The table lists electron affinity and surface energy for 8 films with (110) faces. All values were obtained from r2SCAN calculations in VASP 6.6.1.

```
crystal        crystal structure    film  electron affinity (eV)  surface energy (J/m²)
GaAs(110)            zinc blende   6.1 Å                    4.74                   0.77
Zn3SO2(110)               Cmc2_1  10.2 Å                    4.41                   0.72
GaSb(110)            zinc blende  10.8 Å                    4.00                   0.57
CaC2(110)                 I4/mmm  13.5 Å                    3.38                   0.46
LiCl(110)              rock salt  10.7 Å                    1.09                   0.39
TiSnS4(110)                 Imma   7.5 Å                    5.51                   0.37
SnSe(110)              rock salt   8.4 Å                    3.72                   0.16
Cs2PtBr6(110)              Fm-3m   3.9 Å                    4.43                   0.14
```

Across these crystals, surface energy does not follow electron affinity in any evident way. Nearly the same electron affinity (4.41 eV, 4.43 eV) does not imply similar surface energy, as Zn3SO2(110) (0.72 J/m²) and Cs2PtBr6(110) (0.14 J/m²) show.